The table below lists density of states near the Fermi level, Fermi velocity and formation energy for 7 crystals that contain thorium, all calculated at the r2SCAN level with the unnamed code.

```
crystal	structure	DOS within 0.2 eV of the Fermi level (states/eV per atom)	mean Fermi velocity (×10⁵ m/s)	formation energy (eV/atom)
ThRh	Cmcm	0.58	6.06	-1.006
ThCu2	P6/mmm	0.66	4.30	-0.189
ThSi	NiAs type	0.72	3.86	-0.424
ThCo2	I4/mmm	0.89	3.45	0.358
ThSb	CsCl type	0.92	4.31	-0.922
ThGa	CsCl type	1.26	4.45	-0.381
ThSi	CsCl type	1.33	3.78	-0.376
```

Where the Fermi velocity is higher, the formation energy is usually lower. Against this trend, ThCu2 has a higher Fermi velocity than ThSi (NiAs type) (4.30 ×10⁵ m/s and 3.86 ×10⁵ m/s), but its formation energy of -0.189 eV/atom is higher than the -0.424 eV/atom of ThSi (NiAs type). At 0.358 eV/atom, the formation energy of ThCo2 is the highest in the set, while ThRh comes lowest with -1.006 eV/atom.